Calculated defect formation energy and maximum shift of a host atom for sulfur interstitials

The following defect formation energy and maximum shift of a host atom of 9 sulfur interstitials were calculated with MACE 0.3.16 at the MACE-MPA-0+D3(BJ) level.

| crystal | crystal structure | defect | defect formation energy (eV) | max. shift of a host atom (Å) |
|---|---|---|---|---|
| SrMg2CS | P3m1 | S interstitial, cell of 31 atoms | −1.0 | 0.506 |
| TiSnS4 | P3m1 | S interstitial, cell of 25 atoms | 0.6 | 1.072 |
| CdHgS2 | P3m1 | S interstitial, cell of 37 atoms | 0.9 | 1.056 |
| Mo2Se3S | P-3m1 | S interstitial, cell of 37 atoms | 1.1 | 1.428 |
| Hf2SeS3 | P3m1 | S interstitial, cell of 25 atoms | 1.2 | 1.028 |
| WSeS | P-6m2 | S interstitial, cell of 25 atoms | 1.2 | 1.512 |
| HfS2 | CdI2 type | S interstitial, cell of 28 atoms | 1.3 | 1.046 |
| Cu2ZnSnS4 | I-42m | S interstitial, cell of 33 atoms | 1.8 | 0.814 |
| InS | P-6m2 | S interstitial, cell of 33 atoms | 2.5 | 1.150 |

In this set, maximum shifts of a host atom and defect formation energies vary without any clear connection.

Defect energies are given for neutral defects, with atoms exchanged with the pure elements.